Calculation of substitution energy and maximum gap near the Fermi level for point defects in crystals that contain cadmium

For 12 point defects in crystals that contain cadmium, the substitution energy and maximum gap near the Fermi level were calculated with VASP at the r2SCAN level. The results are given in the table.

| crystal | crystal structure | defect | substitution energy (eV) | max. gap near the Fermi level (eV) |
|---|---|---|---|---|
| MgCd2S3 | P6_3mc | Hg-doped, cell of 36 atoms | 1.237 | 1.92 |
| CdSiP2 | I-42d | Se-doped, cell of 40 atoms | 2.301 | 1.38 |
| CdTe | zinc blende | Li-doped, cell of 32 atoms | -0.053 | 1.33 |
| Zn2Cd2SeS3 | R3m | In-doped, cell of 32 atoms | 1.176 | 1.32 |
| Cd3Se2S | R3 | P-doped, cell of 24 atoms | 2.474 | 1.11 |
| Cd4Te3Se | Pmm2 | Sb-doped, cell of 32 atoms | 2.104 | 0.84 |
| Mg3CdO4 | P-4m2 | Cu-doped, cell of 32 atoms | 4.902 | 0.77 |
| CdS | rock salt | Zn-doped, cell of 32 atoms | 0.257 | 0.72 |
| CdSe | zinc blende | Au-doped, cell of 32 atoms | 2.468 | 0.69 |
| CdCu2SnTe4 | I-42m | Mg-doped, cell of 32 atoms | -1.049 | 0.55 |
| Cd5Hg2Te6Se | Imm2 | Sb-doped, cell of 28 atoms | 1.561 | 0.32 |
| BeCdSn2As4 | I-42m | Li-doped, cell of 40 atoms | 0.358 | 0.25 |

Of all entries, Cu-doped Mg3CdO4 has the highest substitution energy and Mg-doped CdCu2SnTe4 the lowest, with 4.902 eV and -1.049 eV respectively. No clear relation between the maximum gap near the Fermi level and the substitution energy is apparent in this table. Neutral defects are considered, with energies referred to exchange of atoms with the pure elements.